# Calculated maximum shift of a host atom, maximum gap near the Fermi level and outward shift of the neighbours for point defects in crystals that contain gallium

The maximum shift of a host atom, maximum gap near the Fermi level and outward shift of the neighbours in the following table were computed in VASP with PBE, for 9 point defects in crystals that contain gallium.

| crystal | crystal structure | defect | max. shift of a host atom (Å) | max. gap near the Fermi level (eV) | mean outward shift of neighbours (Å) |
|---|---|---|---|---|---|
| Al6GaBN8 | P-42m | Al vacancy (site 3 of 3), cell of 31 atoms | 0.6 | 1.27 | 0.381 |
| GaInSb2 | R3m | Sb vacancy (next to 3 Ga and 1 In), cell of 27 atoms | 1.0 | 0.23 | 0.141 |
| Sc2AlGaO6 | R3 | Sc-on-Ga antisite, cell of 40 atoms | 0.1 | 4.35 | 0.063 |
| Sc2AlGaN4 | P4/mmm | N vacancy (next to 1 Al, 1 Ga and 4 Sc), cell of 31 atoms | 0.3 | 0.61 | 0.018 |
| AlGaIn2S6 | R3 | Ga-on-In antisite (site 1 of 2), cell of 30 atoms | 0.1 | 0.60 | −0.102 |
| AlGa2InO6 | R3 | Ga-on-In antisite, cell of 40 atoms | 0.2 | 2.32 | −0.109 |
| Al5GaInAs7 | Cm | As vacancy (site 7 of 7), cell of 27 atoms | 0.5 | 0.40 | −0.162 |
| GaInAs2 | R3m | As vacancy (next to 1 Ga and 3 In), cell of 27 atoms | 0.5 | 0.28 | −0.233 |
| Al2Ga4Sb3P3 | P-4m2 | Ga vacancy (site 1 of 2), cell of 23 atoms | 0.9 | 0.36 | −0.351 |

Looking down the columns, the crystals with the larger maximum gap near the Fermi level usually have the smaller maximum shift of a host atom. Compare the Al vacancy in Al6GaBN8 and the Ga-on-In antisite in AlGaIn2S6: the maximum gap near the Fermi level is larger for the Al vacancy in Al6GaBN8 (1.27 eV, against 0.60 eV), but the maximum shift of a host atom is larger (0.6 Å, against 0.1 Å).